**Films that contain oxygen: net spin moment per atom, density of states near the Fermi level and work function**

The table lists the net spin moment per atom, density of states near the Fermi level and work function of 6 films that contain oxygen, calculated with revPBE in SIESTA 5.4.2. These calculations use structures previously relaxed with PBEsol.

| crystal | crystal structure | film | net moment per atom (μB) | DOS within 0.2 eV of the Fermi level (states/eV per atom) | work function (eV) |
|---|---|---|---|---|---|
| TiNbO4(100) | I-4m2 | 7.8 Å | 0.000 | 0.2 | 3.5 |
| Nb2VWO8(010) | Cmm2 | 3.4 Å | 0.162 | 0.3 | 4.6 |
| VO2(001) | P4_2/mnm | 7.0 Å | 0.200 | 0.4 | 4.4 |
| NbFeO4(100) | Cmmm | 13.0 Å | 0.751 | 0.4 | 5.6 |
| SrFe2O3(100) | Cmmm | 7.7 Å | 1.001 | 0.6 | 2.5 |
| FeCoO2(110) | P4/mmm | 8.5 Å | 1.750 | 0.5 | 3.8 |

A higher density of states near the Fermi level tends to go with a larger net spin moment per atom. One exception is SrFe2O3(100). Its density of states near the Fermi level is higher than that of FeCoO2(110), 0.6 states/eV per atom against 0.5 states/eV per atom, but its net spin moment per atom is smaller, 1.001 μB against 1.750 μB. For the 3 crystals that contain iron, the mean net spin moment per atom is 1.167 μB. For the rest it is 0.121 μB. FeCoO2(110) has the largest net spin moment per atom, 1.750 μB, and TiNbO4(100) the smallest, 0.000 μB.